# Table of mean nearest-neighbour distance, transverse speed of sound, density and Poisson's ratio, crystals of space group Cm that contain boron

Calculations with PET-MAD-S 1.6 in UPET were carried out for 9 crystals of space group Cm that contain boron. The table gives the resulting mean nearest-neighbour distance, transverse speed of sound, density and Poisson's ratio.

| crystal | mean nearest-neighbour distance (Å) | transverse speed of sound (km/s) | density (g/cm³) | Poisson's ratio |
|---|---|---|---|---|
| AlInBP3 | 2.1552 | 3.94 | 3.6 | 0.24 |
| Al2InB3N6 | 1.6582 | 5.06 | 4.4 | 0.27 |
| TaV3B4 | 2.0358 | 5.15 | 8.1 | 0.16 |
| Al2GaBSb4 | 2.4806 | 2.73 | 4.9 | 0.25 |
| Ta3VB4 | 2.1060 | 4.07 | 12.3 | 0.18 |
| GaB3P4 | 2.0061 | 5.67 | 3.5 | 0.18 |
| Ga5BP6 | 2.1946 | 3.87 | 4.1 | 0.22 |
| In3BAs2P2 | 2.3142 | 2.32 | 5.2 | 0.32 |
| InB5N6 | 1.5347 | 6.17 | 4.5 | 0.22 |

On the whole, the transverse speed of sound is lower where the mean nearest-neighbour distance is larger, though the tendency is not strict. TaV3B4 and Al2InB3N6 run against this tendency. TaV3B4 has the larger mean nearest-neighbour distance of the two (2.0358 Å against 1.6582 Å), yet its transverse speed of sound is higher (5.15 km/s against 5.06 km/s). InB5N6 shows the highest transverse speed of sound, 6.17 km/s, whereas In3BAs2P2 shows the lowest, 2.32 km/s.